The table below lists the change in volume per atom, distance to the site's neighbours and substitution energy of 8 point defects in crystals that contain tungsten, calculated with SevenNet-0 in SevenNet.

| crystal | crystal structure | defect | change in volume (%) | mean distance to neighbours (Å) | substitution energy (eV) |
|---|---|---|---|---|---|
| TiAl6W | C2/m | In-doped, cell of 24 atoms | 2.2 | 2.88 | 1.08 |
| W | bcc | Sn-doped, cell of 54 atoms | 0.4 | 2.80 | 1.02 |
| Ir3W | P6_3/mmc | Re-doped, cell of 24 atoms | -0.1 | 2.77 | 0.80 |
| Ta2NbAl12W | Pmmm | Zn-doped, cell of 32 atoms | 0.0 | 2.83 | 0.73 |
| WSi2 | I4/mmm | Gd-doped, cell of 27 atoms | 4.0 | 2.79 | 0.47 |
| CoWSi4 | P4/mmm | Mn-doped, cell of 24 atoms | -0.6 | 2.36 | 0.01 |
| WGe2 | Immm | Ta-doped, +0.8% biaxial strain in the (100) plane, cell of 27 atoms | 0.7 | 2.79 | -0.46 |
| ZrWMo2Si4 | Pmm2 | Ta-doped, cell of 32 atoms | 0.5 | 2.62 | -0.74 |

The highest substitution energy in the table belonged to In-doped TiAl6W, at 1.08 eV, and the lowest to Ta-doped ZrWMo2Si4, at -0.74 eV. In most cases, the crystals with the larger distance to the site's neighbours also showed the higher substitution energy.

Gd-doped WSi2 and Re-doped Ir3W went against this trend. Gd-doped WSi2 had the larger distance to the site's neighbours of the two (2.79 Å against 2.77 Å), yet its substitution energy was lower: 0.47 eV against 0.80 eV. Of the entries, 3 contain silicon. Their mean substitution energy was -0.09 eV, against 0.63 eV for the others. Similar distance to the site's neighbours did not mean similar substitution energy here: Re-doped Ir3W and Ta-doped WGe2 had 2.77 Å and 2.79 Å, but 0.80 eV and -0.46 eV.